In the table that follows, 6 crystals that contain phosphorus are listed together with their volume per atom and Poisson's ratio. These values were not measured but calculated, with GAM in VASP.

| crystal | volume per atom (Å³) | Poisson's ratio |
|---|---|---|
| IrGeP (Pmn2_1) | 16.03 | 0.200 |
| ScP (rock salt) | 18.49 | 0.227 |
| TiP (rock salt) | 14.65 | 0.251 |
| Sr2Au2AsP (P-6m2) | 25.38 | 0.258 |
| AgPN2 (I-42d) | 11.49 | 0.280 |
| GaP (rock salt) | 17.08 | 0.309 |

Across these crystals, the volume per atom did not follow the Poisson's ratio in any recognisable way. Among the crystals of the table, GaP had the highest Poisson's ratio, at 0.309, and IrGeP the lowest, at 0.200.